This table gives the band gaps of 10 crystals that contain silicon as calculated with LDA+U in SIESTA. Lattice and atomic positions were taken from an earlier relaxation carried out with PBEsol. The mean atomic mass in the table is not a calculated result but follows directly from the formula.

| crystal | band gap (eV) | mean atomic mass (u) |
|---|---|---|
| SiC2O6 (C222) | 6.4 | 16 |
| MgSiO3 (R32) | 5.0 | 20 |
| MgSiO3 (C2/c) | 4.6 | 20 |
| TiSi2O6 (C222) | 4.4 | 22 |
| TiSiO4 (Cmmm) | 1.3 | 23 |
| Si2GeO6 (C222) | 4.5 | 25 |
| CuSiO3 (R32) | 0.0 | 28 |
| ZrSiO4 (R-3m) | 1.4 | 31 |
| ZrSiO4 (P2/c) | 3.3 | 31 |
| HfTiSi2O8 (I-4m2) | 2.8 | 34 |

The largest band gap in this set belongs to SiC2O6 (6.4 eV) and the smallest to CuSiO3 (0.0 eV). The mean atomic mass and the band gap move mostly in opposite directions: a higher mean atomic mass usually goes with a smaller band gap. The mean atomic mass of ZrSiO4 (P2/c) is higher than that of TiSiO4, 31 u compared with 23 u, and still its band gap is larger: 3.3 eV for ZrSiO4 (P2/c), 1.3 eV for TiSiO4.